Using Quantum ESPRESSO with LDA, we obtained the density of states near the Fermi level and Fermi velocity of 15 crystals that contain ruthenium, listed below. Before the calculations, the structures were relaxed using r2SCAN.

```
crystal              DOS within 0.2 eV of the Fermi level (states/eV per atom)  mean Fermi velocity (×10⁵ m/s)
CoRu (CsCl type)                                                           2.1                             2.8
PtRu (WC type)                                                             1.4                             3.6
Ru2P (antifluorite)                                                        1.3                             4.9
VRu3 (Cu3Au type)                                                          1.2                             4.4
TiIrRuW (P4mm)                                                             1.0                             2.8
NbAlNiRu (P4mm)                                                            0.9                             3.2
TaCoIrRu (Pmmm)                                                            0.9                             3.9
TaAlNiRu (P4mm)                                                            0.8                             3.4
NbAlRhRu (P4mm)                                                            0.7                             4.0
TiRuCN (R3m)                                                               0.6                             2.5
Al2CoRu (P4/mmm)                                                           0.6                             3.7
TaAlRhRu (P4mm)                                                            0.6                             4.3
TiAgRuW (P4mm)                                                             0.6                             3.3
TiCuRuW (P4mm)                                                             0.5                             3.7
TiAlNiRu (P4mm)                                                            0.4                             3.5
```

Among these crystals, CoRu has the highest density of states near the Fermi level (2.1 states/eV per atom) and TiAlNiRu the lowest (0.4 states/eV per atom). We find no clear connection between the Fermi velocity and the density of states near the Fermi level in this set. On average, the density of states near the Fermi level is 0.6 states/eV per atom for the 5 crystals that contain titanium and 1.1 states/eV per atom for the others.